**Mean nearest-neighbour distance, electron affinity and energy above the bulk in a set of sheets that contain tungsten**

The table below lists the mean nearest-neighbour distance, electron affinity and energy above the bulk of 11 sheets that contain tungsten, all of which were calculated with rVV10 in the unnamed code.

| crystal | form | mean nearest-neighbour distance (Å) | electron affinity (eV) | energy above the bulk (J/m²) |
|---|---|---|---|---|
| Ag2WSe4 | 2 layers | 2.48 | 4.3 | 0.4 |
| WMoTe2S2 | 2 layers | 2.54 | 4.2 | 0.4 |
| ZnWO4 | single layer | 1.87 | 4.3 | 0.4 |
| W2MoS6 | single layer | 2.44 | 4.2 | 0.5 |
| WMoSe4 | single layer | 2.57 | 3.9 | 0.5 |
| WTe2 | single layer | 2.77 | 3.8 | 0.5 |
| WMoO6 | 2 layers | 1.79 | 7.6 | 0.5 |
| WMoTe4 | 4 layers | 2.77 | 4.0 | 0.5 |
| WSe2 | 2 layers | 2.57 | 3.8 | 0.5 |
| WMoTe3S | 2 layers | 2.60 | 4.3 | 0.5 |
| HfW2O8 | single layer | 1.81 | 5.2 | 0.5 |

Crystals with a larger mean nearest-neighbour distance tend to have a smaller electron affinity, although this is a general tendency and not a strict rule. WMoTe4 does not follow this trend, however: its mean nearest-neighbour distance is larger than that of WSe2 (2.77 Å against 2.57 Å), yet its electron affinity, 4.0 eV, is larger than the 3.8 eV of WSe2. This is not the only exception, as the values for WMoTe3S and WMoTe2S2 show too: at 2.60 Å, the mean nearest-neighbour distance of WMoTe3S is larger than the 2.54 Å of WMoTe2S2, but the electron affinity of WMoTe3S, 4.3 eV, is larger than the 4.2 eV of WMoTe2S2.